Calculated values of volume per atom, degree of spin polarisation near the Fermi level and maximum atomic spin moment are given below for 8 crystals that contain nickel. All were obtained with PBEsol in the unnamed code.

| crystal | structure | volume per atom (Å³) | degree of spin polarisation (%) | max. spin moment of an atom (μB) |
|---|---|---|---|---|
| AlCoNiCu | I-4m2 | 11.208 | 63 | 0.70 |
| Ni8PC | P4/mmm | 11.584 | 38 | 0.70 |
| Co3Ni4Pd | P2/m | 10.989 | 73 | 1.76 |
| CoNi3Pd4 | R3m | 12.718 | 71 | 1.94 |
| FeNiCu | P3m1 | 10.944 | 43 | 2.41 |
| Fe4Ni3 | C2/m | 11.043 | 44 | 2.53 |
| MnAlNiAu | Pmmm | 13.345 | 69 | 3.10 |
| Mn5Ni4Pt | P4/mmm | 12.336 | 44 | 3.51 |

At the ends of the range of the degree of spin polarisation near the Fermi level stand Co3Ni4Pd (73 %) and Ni8PC (38 %). No clear relation between the degree of spin polarisation near the Fermi level and the volume per atom is found in this table. Averaged over the 3 crystals that contain cobalt, the degree of spin polarisation near the Fermi level is 69 %. For the remaining crystals the average is 48 %.